We calculate the formation energy, mean nearest-neighbour distance and density of 16 crystals that contain tantalum with PBEsol, using GPAW, and collect the results below.

```
crystal              formation energy (eV/atom)  mean nearest-neighbour distance (Å)  density (g/cm³)
Rb2KTa3B2O12 (Amm2)                       -2.67                               1.8497            6.026
TaO2 (rutile)                             -2.63                               2.0117           10.076
TaNb3N4 (Pmmm)                            -1.17                               2.1735           10.235
Ta5MoN6 (Pmm2)                            -1.19                               2.2030           14.260
Ta6AlSiC4 (P-6m2)                         -0.62                               2.2800           12.769
Ta3SbS10 (P4mm)                           -0.29                               2.3169            3.121
Ta3NbNi8 (P3m1)                           -0.26                               2.4747           12.240
TaIrSi (Pnma)                             -0.84                               2.4788           15.226
YTaSiGe (Pc)                              -0.54                               2.5986            8.555
Ta2Al12WMo (Pmmm)                         -0.25                               2.6988            6.561
TiTaW5Mo (R3m)                            -0.07                               2.7073           16.358
Ti3TaZn2Si2 (Fmm2)                        -0.39                               2.7169            7.268
Ta2AlCu (Pmmm)                            -0.06                               2.7529           12.103
Ta3Nb5 (Pmmm)                              0.00                               2.8239           11.913
Ta5In3 (Im-3m)                             0.29                               2.8845           14.034
TaPbTe3 (P6_3/mmc)                        -0.08                               2.9280            8.903
```

The mean nearest-neighbour distance and the formation energy mostly increase together across the table. TaIrSi and Ta3SbS10 go the other way. TaIrSi has the larger mean nearest-neighbour distance, 2.4788 Å against 2.3169 Å, and still its formation energy is lower, -0.84 eV/atom against -0.29 eV/atom. Ta5In3 has the highest formation energy in the table, at 0.29 eV/atom, and Rb2KTa3B2O12 the lowest, at -2.67 eV/atom.